### Results for crystals that contain titanium: mean nearest-neighbour distance, minimum direct gap, effective electron mass and formation energy

The mean nearest-neighbour distance, minimum direct gap, effective electron mass and formation energy given here for 9 crystals that contain titanium were obtained by calculation, with LDA as the method and CP2K 2026.2 as the code.

| crystal | mean nearest-neighbour distance (Å) | minimum direct gap (eV) | electron mass (mₑ) | formation energy (eV/atom) |
|---|---|---|---|---|
| TiPb3O6 (P4/mmm) | 2.12 | 0.843 | 0.23 | -1.7529 |
| Cs2TiAg2Te4 (P4_2/mcm) | 2.91 | 1.071 | 0.79 | -0.7367 |
| Cs2TiAg2S4 (P4_2/mcm) | 2.59 | 1.811 | 0.75 | -1.1553 |
| TiCoSb (half-Heusler) | 2.50 | 1.849 | 2.08 | -0.6881 |
| TiSnPb2O6 (Pmm2) | 2.02 | 2.145 | 0.68 | -2.0571 |
| PbTiO3 (Amm2) | 1.96 | 2.209 | 0.77 | -2.5855 |
| TiO2 (P6_222) | 1.79 | 3.516 | 1.11 | -3.1721 |
| Mg2TiSiO6 (R3) | 1.84 | 3.557 | 2.04 | -3.1029 |
| TiSiO4 (F-43m) | 1.64 | 4.347 | 3.25 | -3.0749 |

Of the crystals in the table, TiSiO4 has the largest effective electron mass, at 3.25 mₑ, and TiPb3O6 the smallest effective electron mass, at 0.23 mₑ. Across the table, crystals with a larger effective electron mass mostly have a larger minimum direct gap as well, although the link is not strict. One exception is Cs2TiAg2Te4 compared with TiSnPb2O6. Although the effective electron mass of Cs2TiAg2Te4 is larger, at 0.79 mₑ against 0.68 mₑ, its minimum direct gap of 1.071 eV is smaller than the 2.145 eV of TiSnPb2O6. The calculations say nothing about whether each of these crystals can be made, and a number of them exist only on paper.